## Young's modulus and maximum zone-centre phonon frequency without LO shift of crystals that contain arsenic

The following table gathers 8 crystals that contain arsenic, together with their Young's modulus and maximum zone-centre phonon frequency without LO shift as calculated at the optB88-vdW level in CP2K 2026.2. The mean atomic mass in the table is not a result of the calculations, since it follows directly from the chemical formula.

```
crystal             mean atomic mass (u)  Young's modulus (GPa)  max. phonon at Γ, no LO shift (cm⁻¹)
Ca2AsBr (P-6m2)                    58.75                  27.96                                 212.3
AuSnAs (C2)                       130.20                  60.02                                 219.7
GaAs (zinc blende)                 72.32                  92.86                                 252.6
Al2SbAs (R3m)                      62.66                  86.37                                 345.9
AlGa2As2P (I-4m2)                  57.87                 106.95                                 379.9
Al4As3P (P-43m)                    45.46                 109.13                                 390.4
Al3As2P (I-4m2)                    43.63                 110.47                                 422.7
Al3BAs2P2 (P3m1)                   37.94                 125.04                                 656.8
```

On the whole, the Young's modulus rises along with the maximum zone-centre phonon frequency without LO shift: where the maximum zone-centre phonon frequency without LO shift is higher, the Young's modulus is usually higher too. You can see an exception in Al2SbAs and GaAs: Al2SbAs has the higher maximum zone-centre phonon frequency without LO shift of the two, 345.9 cm⁻¹ compared with 252.6 cm⁻¹, and still its Young's modulus (86.37 GPa) is lower than that of GaAs (92.86 GPa).